Crystals of two elements and their refractive index, volume per atom and band gap

The table below lists the refractive index, volume per atom and band gap of 8 crystals of two elements, calculated with PBEsol in Quantum ESPRESSO 7.5.

| crystal | long-wavelength refractive index | volume per atom (Å³) | band gap (eV) |
|---|---|---|---|
| CsCl (zinc blende) | 1.424 | 55.968 | 4.5 |
| CsCl (P6_3/mmc) | 1.470 | 50.326 | 4.6 |
| NaBr (zinc blende) | 1.533 | 35.026 | 4.1 |
| NaN3 (R-3m) | 1.533 | 14.643 | 4.0 |
| SnF2 (rutile) | 1.935 | 18.930 | 2.5 |
| Sc2O3 (R-3c) | 2.191 | 11.505 | 4.2 |
| ZrO2 (P4_2/mnm) | 2.267 | 12.711 | 3.6 |
| ZnS (zinc blende) | 2.467 | 19.152 | 2.1 |

Where the refractive index is higher, the band gap is usually smaller. Not every pair follows this. For Sc2O3 and NaN3 the refractive index is 2.191 and 1.533, and the band gap is 4.2 eV and 4.0 eV, so Sc2O3 has the higher refractive index but the larger band gap. Among these crystals, CsCl (zinc blende) has the lowest refractive index (1.424) and ZnS the highest (2.467).